We list 10 germanium-doped crystals in the table below. Each row shows the substitution energy, distance to the site's neighbours and change in volume per atom of one crystal. These values were computed with PET-OMAD-S in UPET 0.3.1.

| crystal | crystal structure | defect | substitution energy (eV) | mean distance to neighbours (Å) | change in volume (%) |
|---|---|---|---|---|---|
| ZrO2 | rutile | Ge-doped, cell of 24 atoms | 5.834 | 1.95 | -3.28 |
| Al2PN | R3m | Ge-doped, cell of 28 atoms | 1.869 | 2.38 | 0.19 |
| GaAs | zinc blende | Ge-doped, cell of 32 atoms | 0.963 | 2.41 | 0.25 |
| AlGa3P4 | P-42m | Ge-doped, +2.4% biaxial strain in the (001) plane, cell of 32 atoms | 1.558 | 2.41 | 0.57 |
| Al2In3SbAs4 | Cm | Ge-doped, cell of 30 atoms | 0.670 | 2.49 | -1.20 |
| In6AsP5 | P3m1 | Ge-doped, cell of 36 atoms | 1.236 | 2.58 | 0.69 |
| Ga | Cmce | Ge-doped, cell of 32 atoms | 0.239 | 2.69 | 0.38 |
| InPt7 | Fm-3m | Ge-doped, cell of 32 atoms | 0.185 | 2.76 | -0.66 |
| Ga2InBi2Sb | P3m1 | Ge-doped, cell of 24 atoms | 0.405 | 2.80 | 0.65 |
| Sc6FeSb2 | P-62m | Ge-doped, cell of 27 atoms | 0.395 | 2.91 | -1.31 |

As a rule, a higher substitution energy goes with a smaller distance to the site's neighbours in this table. Ge-doped Ga2InBi2Sb and Ge-doped Ga form an exception. Ge-doped Ga2InBi2Sb has the higher substitution energy of the two, with 0.405 eV against 0.239 eV. Its distance to the site's neighbours, however, is larger, with 2.80 Å against 2.69 Å.

Another counterexample involves Ge-doped Sc6FeSb2 and Ge-doped InPt7. Of the two, Ge-doped Sc6FeSb2 has the higher substitution energy: 0.395 eV, while Ge-doped InPt7 has 0.185 eV. Still, Ge-doped Sc6FeSb2 has a distance to the site's neighbours of 2.91 Å, which is larger than the 2.76 Å of Ge-doped InPt7. Among these crystals, the substitution energy is highest for Ge-doped ZrO2 (5.834 eV). It is lowest for Ge-doped InPt7 (0.185 eV).

The defect energies are for neutral defects. The atoms involved are exchanged with the pure elements.